**Bulk modulus and effective hole mass of crystals of space group C222 that contain phosphorus**

Each row of the table is one of 6 crystals of space group C222 that contain phosphorus, and the columns give the bulk modulus and effective hole mass. These numbers were not measured but calculated, with PBEsol in VASP.

```
crystal	bulk modulus (GPa)	hole mass (mₑ)
Al2Ga4P3N3	123.14	0.49
Al4GaInP6	82.92	0.29
B6SbAsP4	150.77	0.27
Al6SbAs4P	70.57	0.25
AlGa2In3P6	75.16	0.19
AlGaIn4As2P4	68.30	0.12
```

Of all the crystals in the table, B6SbAsP4 has the highest bulk modulus, at 150.77 GPa, and AlGaIn4As2P4 has the lowest bulk modulus, at 68.30 GPa. In this table, a higher bulk modulus mostly comes with a larger effective hole mass. We should read this as a tendency, since not every pair of crystals follows it. We can see an exception when we compare B6SbAsP4 with Al2Ga4P3N3. B6SbAsP4 has the higher bulk modulus (150.77 GPa against 123.14 GPa), and yet its effective hole mass of 0.27 mₑ is smaller than the 0.49 mₑ of Al2Ga4P3N3. We can split the table into two groups. The 3 crystals that contain indium have an average bulk modulus of 75.46 GPa, and the other crystals average 114.83 GPa.